This brief covers 18 crystals that contain lead. For each, it gives degree of spin polarisation near the Fermi level and formation energy. The values come from PBEsol calculations run in the unnamed plane-wave code.

| crystal | degree of spin polarisation (%) | formation energy (eV/atom) |
|---|---|---|
| HoOs2Pb2 (I4/mmm) | 54.72 | 0.6311 |
| Fe2Pb (P6_3/mmc) | 62.75 | 0.5736 |
| V3Mn3Pb2 (Pm) | 17.22 | 0.2184 |
| Ca3Ce3CdPb (R-3m) | 53.45 | −0.0548 |
| ZnCoPb2Se4 (P4/mmm) | 71.57 | −0.1059 |
| CoHgPb2O4 (P4/mmm) | 44.89 | −0.7906 |
| ZnCoPb2O4 (P4/mmm) | 69.93 | −0.8736 |
| FeHgPb2O4 (P4/mmm) | 73.02 | −0.9364 |
| FePbO2 (P4/mmm) | 64.33 | −0.9678 |
| RuPbO3 (cubic perovskite) | 0.87 | −0.9739 |
| MnPbO2 (Cmcm) | 66.21 | −1.1503 |
| SrRu2PbO6 (I-42m) | 24.88 | −1.4409 |
| HfRuPb2O6 (P4/mmm) | 2.52 | −1.7414 |
| ZrRuPb2O6 (Fm-3m) | 78.42 | −1.7684 |
| TaFePb2O6 (P4/mmm) | 49.26 | −1.8069 |
| Ca2FePbO6 (I4/m) | 57.46 | −1.8467 |
| Ba2FePbO6 (Fm-3m) | 31.86 | −1.8878 |
| VPbO3 (P4mm) | 99.96 | −1.9148 |

The highest degree of spin polarisation near the Fermi level belongs to VPbO3, at 99.96 %. The lowest belongs to RuPbO3, at 0.87 %. The formation energy and the degree of spin polarisation near the Fermi level show no clear relation in this table. The 4 crystals that contain ruthenium have a mean degree of spin polarisation near the Fermi level of 26.67 %. The others average 58.33 %. By formation energy, FePbO2 and RuPbO3 are almost equal, at −0.9678 eV/atom and −0.9739 eV/atom. By degree of spin polarisation near the Fermi level, they are not, at 64.33 % and 0.87 %.